This table gives the volume per atom and formation energy of 8 crystals that contain tin. The values are results of calculations with PET-OMat-S in UPET. The mean atomic mass depends only on the formula. It is therefore not an outcome of the calculations.

```json
[
  {"crystal": "Mg2SiSnN4 (Pc)", "volume per atom (Å³)": 12.524, "mean atomic mass (u)": 31.43, "formation energy (eV/atom)": -0.77},
  {"crystal": "Li5Sn2 (R-3m)", "volume per atom (Å³)": 18.129, "mean atomic mass (u)": 38.87, "formation energy (eV/atom)": -0.41},
  {"crystal": "NbW2Si5Sn (Cm)", "volume per atom (Å³)": 15.087, "mean atomic mass (u)": 79.97, "formation energy (eV/atom)": -0.20},
  {"crystal": "SiGeSn2 (I2_12_12_1)", "volume per atom (Å³)": 28.683, "mean atomic mass (u)": 84.53, "formation energy (eV/atom)": 0.09},
  {"crystal": "Cu2AgSn (Ama2)", "volume per atom (Å³)": 16.280, "mean atomic mass (u)": 88.42, "formation energy (eV/atom)": 0.05},
  {"crystal": "Cd2Sn2As3P (C2)", "volume per atom (Å³)": 28.706, "mean atomic mass (u)": 89.75, "formation energy (eV/atom)": -0.12},
  {"crystal": "DyCo2GeSn (I4mm)", "volume per atom (Å³)": 17.670, "mean atomic mass (u)": 94.34, "formation energy (eV/atom)": -0.42},
  {"crystal": "SiSn2Pb5 (P3m1)", "volume per atom (Å³)": 38.425, "mean atomic mass (u)": 162.69, "formation energy (eV/atom)": 0.30}
]
```

On the whole, the formation energy is higher where the volume per atom is larger. This is a tendency, not a law. Li5Sn2 is an exception. Its volume per atom is larger than that of Cu2AgSn (18.129 Å³ against 16.280 Å³). Yet its formation energy, -0.41 eV/atom, is lower than that of Cu2AgSn, 0.05 eV/atom. The volume per atom reaches its maximum for SiSn2Pb5 and its minimum for Mg2SiSnN4. The two values are 38.425 Å³ and 12.524 Å³.